Point defects in crystals that contain oxygen: outward shift of the neighbours and defect formation energy

For 11 point defects in crystals that contain oxygen, the outward shift of the neighbours and defect formation energy were computed at the MACE-MPA-0+D3(BJ) level in MACE 0.3.16 and are listed here.

```
crystal    crystal structure                                                    defect  mean outward shift of neighbours (Å)  defect formation energy (eV)
TiO2                    C2/m                Ti vacancy (5-fold site), cell of 35 atoms                                  0.24                         2.400
MgZnCdO3                P3m1         Zn-on-Mg antisite (site 2 of 2), cell of 36 atoms                                  0.01                         2.495
Si3GeO8                 Immm         Ge-on-Si antisite (site 2 of 2), cell of 48 atoms                                  0.07                         3.179
Mg2TiGeO6                 R3                       Ge-on-Ti antisite, cell of 40 atoms                                 -0.04                         3.699
SnSiO4                  Cmmm                 O vacancy (4-fold site), cell of 23 atoms                                 -0.23                         3.922
Ba2TiSnO6              Fm-3m                               O vacancy, cell of 39 atoms                                  0.00                         4.326
ZrHf2TiO8                 Pm  O vacancy (next to 1 Hf, 3 O and 2 Ti), cell of 23 atoms                                 -0.04                         4.344
SnPbO3                  Cmcm                              Sn vacancy, cell of 29 atoms                                  0.27                         7.384
BaTiO3                  P4mm                              Ba vacancy, cell of 29 atoms                                  0.05                         8.916
GaInO3                   R-3                              Ga vacancy, cell of 39 atoms                                  0.17                         8.951
ZrHfO4                 P-4m2                              Zr vacancy, cell of 23 atoms                                  0.22                        16.141
```

The outward shift of the neighbours did not follow the defect formation energy in any clear way here. Of the crystals in the table, the Zr vacancy in ZrHfO4 had the highest defect formation energy (16.141 eV) and the Ti vacancy in TiO2 the lowest defect formation energy (2.400 eV).